Calculated volume per atom, estimated Vickers hardness and density of crystals of space group P-43m

For 12 crystals of space group P-43m, the following table gives the volume per atom, estimated Vickers hardness and density. All values were calculated with PET-OMAD-S, using UPET 0.3.1.

```
crystal   volume per atom (Å³)  estimated Vickers hardness (GPa)  density (g/cm³)
B4Sb3P                  15.999                              10.9            5.702
In4As3N                 24.567                               4.4            5.898
Si3GeC4                 10.711                              24.9            3.971
Ga3BAs4                 20.131                               6.4            5.358
InB3As4                 16.980                               8.1            5.463
Al3InAs4                24.111                               4.8            4.265
B4SbAs3                 14.628                              14.4            5.531
SiSn7                   32.653                               2.7            5.461
SiGe7                   22.375                               6.2            4.977
Ge7C                    19.631                               6.5            5.503
Ga4SbP3                 22.006                               6.1            4.655
Si3Ge4Sn                22.857                               5.1            4.481
```

By and large, the estimated Vickers hardness falls as the volume per atom rises in this table, so that a larger volume per atom usually means a lower estimated Vickers hardness. Not every pair fits, however. For SiGe7 and Ga4SbP3 the volume per atom is 22.375 Å³ and 22.006 Å³, and the estimated Vickers hardness is 6.2 GPa and 6.1 GPa, so the larger volume per atom here goes with the higher estimated Vickers hardness. Of all the crystals listed, Si3GeC4 has the highest estimated Vickers hardness (24.9 GPa) and SiSn7 the lowest (2.7 GPa).